A table of elastic constant C44, transverse speed of sound, longitudinal speed of sound and maximum zone-centre phonon frequency without LO shift for crystals that contain ruthenium

This table lists the elastic constant C44, transverse speed of sound, longitudinal speed of sound and maximum zone-centre phonon frequency without LO shift of 13 crystals that contain ruthenium. All values were calculated with SevenNet-l3i5 in SevenNet 0.13.0.

```
crystal        structure  C44 (GPa)  transverse speed of sound (km/s)  longitudinal speed of sound (km/s)  max. phonon at Γ, no LO shift (cm⁻¹)
CoRu2Sn          Heusler         70                               1.8                               5.009                                 211.8
RuMoSi      half-Heusler         37                               1.7                               5.506                                 318.6
NiCuIrRu            P4mm        120                               2.5                               5.134                                 314.4
BaLaRu2O6          Fm-3m         50                               2.8                               5.804                                 600.3
RuBiO3               R3c         55                               2.1                               4.537                                 548.4
ScTaFeRu            P4mm         45                               2.1                               4.380                                 254.0
Ti2CuRu           P4/mmm         61                               2.6                               5.644                                 268.8
TaRuPb2O6          Fm-3m         52                               2.7                               5.216                                 823.7
AlCoRu      half-Heusler         22                               1.9                               5.545                                 342.3
KGdRu2O6          P4/mmm         52                               3.0                               6.211                                 620.1
NbCo2Ru           P4/mmm         58                               2.0                               5.218                                 229.4
NbAgRu2          Heusler         44                               1.9                               5.026                                 211.2
Co2NiRuSi8        P4/mmm         55                               2.2                               6.316                                 401.5
```

There is a trend here. As the maximum zone-centre phonon frequency without LO shift goes up, the transverse speed of sound tends to go up too. Expect some exceptions. Not every pair follows the trend. For RuMoSi the maximum zone-centre phonon frequency without LO shift is 318.6 cm⁻¹ and the transverse speed of sound is 1.7 km/s. For NbCo2Ru they are 229.4 cm⁻¹ and 2.0 km/s. So RuMoSi has the higher maximum zone-centre phonon frequency without LO shift, but its transverse speed of sound is lower.